### Values of density of states near the Fermi level and work function in a set of films that contain tellurium

For 10 films that contain tellurium, the density of states near the Fermi level and work function were calculated with r2SCAN using the unnamed plane-wave code, and the results are collected below. Before the property calculations, each structure was relaxed with PBEsol.

```
crystal         crystal structure                     film  DOS within 0.2 eV of the Fermi level (states/eV per atom)  work function (eV)
TaTeS(001)                  I-4m2                   15.7 Å                                                       0.52               4.787
Pt2TeSe2S(010)                 Cm                    7.6 Å                                                       0.53               5.120
PtSnTe4(100)                 C2/m                   16.4 Å                                                       0.35               4.625
CoTe2(010)                   Pnnm                   18.6 Å                                                       0.56               4.809
PtTeSe(11-20)                P3m1                    7.8 Å                                                       0.61               5.115
PdTe2(11-20)            CdI2 type                   10.1 Å                                                       0.46               4.819
Co3TeSe3(001)                   –  11 Å, Te at the surface                                                       0.81               4.714
SnTeSe(11-20)                P3m1                    6.2 Å                                                       0.28               5.037
GaIn3Te4(010)                 P-1                   20.9 Å                                                       0.33               4.219
Ta2NbTe6(010)                C2/m                    3.6 Å                                                       0.65               4.933
```

No clear trend connects work function with density of states near the Fermi level in this set.